For 14 crystals of space group P2/m that contain platinum, the density, formation energy and mean nearest-neighbour distance were calculated with MACE-MPA-0. The calculations were done in MACE. The table shows the results. The mean atomic mass depends only on the chemical formula. It is therefore not a calculated property.

```
crystal	mean atomic mass (u)	density (g/cm³)	formation energy (eV/atom)	mean nearest-neighbour distance (Å)
AgAuPt2	173.8	17.45	-0.02	2.8124
Fe5Co2NiPt2	84.6	11.08	-0.07	2.5398
HfPtTe2Se2	131.1	7.86	-0.62	2.6692
HfPtP2Cl2	84.4	6.91	-0.55	2.4027
ZrPtAs2Cl2	84.5	6.08	-0.51	2.5249
Fe3CoNiPt3	108.8	13.49	-0.15	2.6202
TiPtP2Cl2	62.6	5.14	-0.47	2.3403
PtIr3	192.9	21.08	0.28	2.6781
MnFePd3Pt3	126.9	13.98	-0.24	2.7570
Au2PdPt	173.9	17.35	-0.01	2.8462
Ag3Pt	129.7	12.39	0.03	2.8223
ZrPtP2Cl2	69.9	5.55	-0.56	2.4202
Ni3Pt	92.8	12.31	0.06	2.4972
Co2PtRh	104.0	12.56	0.15	2.4722
```

When the formation energy is higher, the density is usually higher too. One exception can be seen when TiPtP2Cl2 is compared with HfPtTe2Se2. TiPtP2Cl2 has the higher formation energy, -0.47 eV/atom against -0.62 eV/atom. But its density is lower, 5.14 g/cm³ against 7.86 g/cm³. Of all crystals in the table, PtIr3 has the highest formation energy, at 0.28 eV/atom. HfPtTe2Se2 has the lowest formation energy, at -0.62 eV/atom. A mean formation energy of -0.52 eV/atom is found for the 4 crystals that contain chlorine. The remaining crystals give a mean of -0.06 eV/atom.